### Crystals of space group P4/mmm and their Fermi velocity, degree of spin polarisation near the Fermi level and maximum atomic spin moment

Calculations with RPBE, carried out in SIESTA, yielded the Fermi velocity, degree of spin polarisation near the Fermi level and maximum atomic spin moment of the 10 crystals of space group P4/mmm shown in the table. Before the present calculations, all structures had been relaxed using PBE.

```
crystal  mean Fermi velocity (×10⁵ m/s)  degree of spin polarisation (%)  max. spin moment of an atom (μB)
Al2CoPt                           6.908                            25.39                             0.777
Al2CoCu                           6.034                             5.29                             0.527
FePt                              5.092                            46.08                             2.998
Fe2CoPd                           3.729                            56.62                             2.908
CoPt                              3.688                            67.03                             1.917
VMoN2                             3.566                            16.21                             1.031
NiPt                              3.251                            63.53                             0.789
NiAu2Pd                           2.752                            63.17                             0.485
ZrCrRu2                           2.496                            72.31                             2.498
CoNiPd2                           2.155                            83.37                             2.027
```

As a rule, crystals whose Fermi velocity is higher have a lower degree of spin polarisation near the Fermi level. An exception is formed by FePt and VMoN2: FePt has the higher Fermi velocity (5.092 ×10⁵ m/s against 3.566 ×10⁵ m/s), yet its degree of spin polarisation near the Fermi level is higher (46.08 % against 16.21 %).

Likewise, CoPt is found to have a higher Fermi velocity than NiAu2Pd, 3.688 ×10⁵ m/s as opposed to 2.752 ×10⁵ m/s, while its degree of spin polarisation near the Fermi level is nevertheless higher, with 67.03 % for CoPt and 63.17 % for NiAu2Pd. With 6.908 ×10⁵ m/s, the Fermi velocity of Al2CoPt is the highest in the table. That of CoNiPd2, 2.155 ×10⁵ m/s, is the lowest. The mean Fermi velocity is 2.719 ×10⁵ m/s among the 3 crystals that contain nickel and 4.502 ×10⁵ m/s among the others.